### Crystals that contain lutetium: formation energy, Debye temperature and Poisson's ratio

Calculations with MACE-MPA-0 in MACE were carried out for 10 crystals that contain lutetium. The table lists the resulting formation energy, Debye temperature and Poisson's ratio.

| crystal | formation energy (eV/atom) | elastic Debye temperature (K) | Poisson's ratio |
|---|---|---|---|
| LuAl2GaO6 (R3) | −2.990 | 575.9 | 0.2940 |
| LuAl2BiO6 (P4/mmm) | −2.723 | 558.7 | 0.2459 |
| LuAlGa2O6 (R3) | −2.687 | 506.4 | 0.3098 |
| LuInO3 (P3m1) | −2.677 | 263.5 | 0.4117 |
| LuS (rock salt) | −1.882 | 288.2 | 0.3016 |
| LuTaN2 (P6_3/mmc) | −1.641 | 554.4 | 0.2424 |
| LuMgHg2 (Heusler) | −0.417 | 177.4 | 0.3108 |
| EuLu3Cd2Hg2 (P-4m2) | −0.382 | 178.7 | 0.2916 |
| ThLuAl6 (P-6m2) | −0.378 | 301.5 | 0.3176 |
| Lu2MgAl (Heusler) | −0.244 | 256.1 | 0.2470 |

- The formation energy ranged from −2.990 eV/atom for LuAl2GaO6 to −0.244 eV/atom for Lu2MgAl.
- A higher Debye temperature mostly went together with a lower formation energy.
- Against the tendency, LuTaN2 shows a higher Debye temperature than LuInO3 (554.4 K vs. 263.5 K), while its formation energy is higher (−1.641 eV/atom vs. −2.677 eV/atom).
- Another departure from the tendency was recorded for ThLuAl6 against LuMgHg2. Although ThLuAl6 had the higher Debye temperature of the two (301.5 K versus 177.4 K), its formation energy was higher than that of LuMgHg2 (−0.378 eV/atom versus −0.417 eV/atom).
- Averaged over the 4 crystals that contain oxygen, the formation energy was −2.769 eV/atom. For the rest it was −0.824 eV/atom.